## Calculated effective electron mass, volume per atom and density of crystals that contain oxygen

We ran r2SCAN+D4 calculations in the unnamed plane-wave code for 18 crystals that contain oxygen and report their effective electron mass, volume per atom and density in the following table. Unlike the other columns, the mean atomic mass is simply worked out from the formula.

| crystal | structure | electron mass (mₑ) | volume per atom (Å³) | density (g/cm³) | mean atomic mass (u) |
|---|---|---|---|---|---|
| Bi2SI2O | P-4m2 | 0.221 | 27.632 | 7.2 | 120 |
| Ba4Cu2Se3O3 | Cm | 0.549 | 23.431 | 5.7 | 80 |
| Ba2Cu2O3 | C2/m | 0.932 | 20.885 | 5.1 | 64 |
| Rb2IBrO6 | R3m | 0.621 | 18.124 | 4.3 | 47 |
| HC5SIO | P2_1/c | 2.749 | 16.343 | 2.7 | 26 |
| SrCa2O3 | Immm | 0.414 | 15.692 | 3.8 | 36 |
| Zn2AlAgS2O2 | Fmm2 | 0.241 | 15.664 | 4.8 | 45 |
| BaCaO4 | P2_1/c | 0.849 | 14.993 | 4.5 | 40 |
| BiSbAsPO8 | Pm | 0.850 | 13.958 | 5.6 | 47 |
| GaIn3Cd2O8 | R-3m | 0.204 | 13.146 | 6.9 | 55 |
| Sr3Al2O6 | I4/mmm | 0.619 | 12.802 | 4.9 | 38 |
| MgZnIn4O8 | F-43m | 0.240 | 12.644 | 6.4 | 48 |
| Zn2AlAgO4 | I-42m | 0.268 | 11.996 | 5.7 | 41 |
| Zn2GaNO2 | Cmc2_1 | 0.187 | 11.590 | 5.9 | 41 |
| Al2Ga2SiO8 | C2/m | 0.361 | 10.002 | 4.5 | 27 |
| Na2Al3AgO6 | C2/m | 0.407 | 9.757 | 4.7 | 28 |
| CaBeO4 | P2_1/c | 1.362 | 9.329 | 3.4 | 19 |
| AlGaO3 | R32 | 0.341 | 8.998 | 5.3 | 29 |

The effective electron mass ranges from 0.187 mₑ for Zn2GaNO2 to 2.749 mₑ for HC5SIO. As a rule, the effective electron mass tends to be smaller where the density is higher. An example that does not fit is BiSbAsPO8, whose density (5.6 g/cm³) is higher than that of Al2Ga2SiO8 (4.5 g/cm³), although its effective electron mass (0.850 mₑ) is larger than that of Al2Ga2SiO8 (0.361 mₑ). Averaged over the 3 crystals that contain iodine, the effective electron mass is 1.197 mₑ. For the rest it is 0.522 mₑ.